**Table of density, volume per atom and band gap for crystals that contain bromine**

Calculations with r2SCAN, performed in VASP, yield the density, volume per atom and band gap of the 8 crystals that contain bromine listed below. The mean atomic mass is determined by the formula alone and requires no calculation.

```json
[
  {"crystal": "Ca2Br3Cl", "structure": "Pm", "density (g/cm³)": 3.09, "volume per atom (Å³)": 31.8, "band gap (eV)": 5.134, "mean atomic mass (u)": 59.2},
  {"crystal": "NaBBr4", "structure": "Cmcm", "density (g/cm³)": 3.23, "volume per atom (Å³)": 30.3, "band gap (eV)": 4.862, "mean atomic mass (u)": 58.9},
  {"crystal": "TlPbBr3", "structure": "I4/mcm", "density (g/cm³)": 5.68, "volume per atom (Å³)": 38.1, "band gap (eV)": 2.350, "mean atomic mass (u)": 130.3},
  {"crystal": "K3SiBr7", "structure": "P4/mbm", "density (g/cm³)": 3.24, "volume per atom (Å³)": 32.8, "band gap (eV)": 2.287, "mean atomic mass (u)": 64.1},
  {"crystal": "Ga4As2BrCl", "structure": "Pm", "density (g/cm³)": 4.10, "volume per atom (Å³)": 27.5, "band gap (eV)": 1.145, "mean atomic mass (u)": 68.0},
  {"crystal": "Ag3SBr", "structure": "R32", "density (g/cm³)": 6.32, "volume per atom (Å³)": 22.9, "band gap (eV)": 0.762, "mean atomic mass (u)": 87.1},
  {"crystal": "CuAgBr2", "structure": "P4/mmm", "density (g/cm³)": 6.27, "volume per atom (Å³)": 21.9, "band gap (eV)": 0.480, "mean atomic mass (u)": 82.8},
  {"crystal": "Hg4CBr4", "structure": "I4/mmm", "density (g/cm³)": 9.18, "volume per atom (Å³)": 22.8, "band gap (eV)": 0.000, "mean atomic mass (u)": 126.0}
]
```

The largest band gap in the table belongs to Ca2Br3Cl, with 5.134 eV, and the smallest to Hg4CBr4, with 0.000 eV. Crystals with a higher density tend to have a smaller band gap. Of TlPbBr3 and K3SiBr7, it is TlPbBr3 that has the higher density (5.68 g/cm³, against 3.24 g/cm³ for K3SiBr7). Its band gap, however, is larger: 2.350 eV against 2.287 eV. A similar density does not imply a similar band gap. For NaBBr4 and K3SiBr7 the density is 3.23 g/cm³ and 3.24 g/cm³, while the band gap is 4.862 eV and 2.287 eV.